The table gives calculated values of the elastic constant C33, elastic constant C44 and longitudinal speed of sound for 15 crystals that contain tin. The calculations were done in UPET 0.3.1 with PET-OMat-S.

```
crystal     structure  C33 (GPa)  C44 (GPa)  longitudinal speed of sound (km/s)
SiSnC2           P3m1     381.24        100                                7.67
CoSn           P6/mmm     242.91         64                                4.82
MgSnN2           P3m1     193.74         50                                6.23
NiCuSn         I4/mmm     172.99         63                                4.55
CoAg2Sn2        P-6m2     158.23         37                                4.03
CoCuSn2         P-3m1     155.66         52                                4.16
Si14GeSn        P-4m2     135.35         67                                7.36
CuPd3Sn4        P-3m1     128.07         47                                3.63
Mg2ZrSnS6          R3      98.92         24                                5.42
MgCdSn2P4         I-4      77.96         40                                4.85
Al2AgPdSn2      P-6m2      69.43          9                                3.45
BaSnS2           R-3m      66.77         36                                4.14
SnPb2Se3        P-3m1      62.08         37                                3.21
CaCdSn2        P4/mmm      59.64         15                                3.30
La5Sn3       P6_3/mcm      49.70         23                                3.37
```

On the whole, the elastic constant C44 tends to be higher where the elastic constant C33 is higher. MgSnN2 and Si14GeSn go against this tendency. MgSnN2 has the higher elastic constant C33 of the two (193.74 GPa against 135.35 GPa), but its elastic constant C44 (50 GPa) is lower than that of Si14GeSn (67 GPa). Looking at the elastic constant C44, the two ends of the range are SiSnC2 with 100 GPa and Al2AgPdSn2 with 9 GPa.